Below are 8 films that contain aluminium, each with its electron affinity, band gap and ionisation energy as calculated with PBE in CP2K 2026.2. The geometries come from an earlier relaxation with LDA, not from the method used for the values.

```
crystal	crystal structure	film	electron affinity (eV)	band gap (eV)	ionisation energy (eV)
AlGaInN3(001)	P2_1	14.6 Å	4.29	1.75	6.04
GaAlP2(11-20)	P3m1	7.6 Å	3.97	1.84	5.80
AlN(10-10)	wurtzite	5.4 Å	2.99	2.72	5.71
Al2AsP(11-20)	P3m1	9.8 Å	3.99	1.69	5.68
Al2Ga3As2P3(11-20)	R3m	7.8 Å	4.25	1.17	5.41
Al2CO(11-20)	P-6m2	8.6 Å	2.51	2.70	5.20
Al2InBSb4(11-20)	R3m	10.5 Å	4.14	0.33	4.47
YAlO3(11-20)	P3m1	8.3 Å	1.73	2.43	4.16
```

Crystals with a larger electron affinity mostly have a smaller band gap. AlGaInN3(001) and Al2InBSb4(11-20) go against this. AlGaInN3(001) has the larger electron affinity, 4.29 eV to 4.14 eV, while its band gap of 1.75 eV is larger than the 0.33 eV of Al2InBSb4(11-20). The band gap ranges from 0.33 eV for Al2InBSb4(11-20) up to 2.72 eV for AlN(10-10).